We calculate the effective electron mass and band gap of 8 crystals that contain scandium with PBE, using VASP, and collect the results in the table below. We relax the crystal structures with PBEsol before these calculations.

| crystal | structure | electron mass (mₑ) | band gap (eV) |
|---|---|---|---|
| ScAlO3 | R3 | 3.4 | 4.450 |
| YScO3 | P3m1 | 1.0 | 3.693 |
| CsRbScTlCl6 | F-43m | 1.7 | 3.281 |
| Sc2GaInO6 | P-6m2 | 0.4 | 2.448 |
| Sc2Cd3O6 | R3m | 0.3 | 1.031 |
| Sc4InN5 | C2/m | 0.4 | 0.730 |
| ScInN2 | P-3m1 | 0.4 | 0.706 |
| YSc3Al2N6 | C2/m | 0.2 | 0.471 |

- Of all crystals in the table, ScAlO3 has the largest effective electron mass (3.4 mₑ) and YSc3Al2N6 the smallest (0.2 mₑ).
- As a rule, where the band gap is larger, the effective electron mass is larger too.
- One departure is seen for Sc2Cd3O6, whose band gap of 1.031 eV is larger than the 0.706 eV of ScInN2, while its effective electron mass of 0.3 mₑ is smaller than the 0.4 mₑ of ScInN2.
- For the 3 crystals that contain nitrogen, the mean effective electron mass is 0.3 mₑ. For all others it is 1.4 mₑ.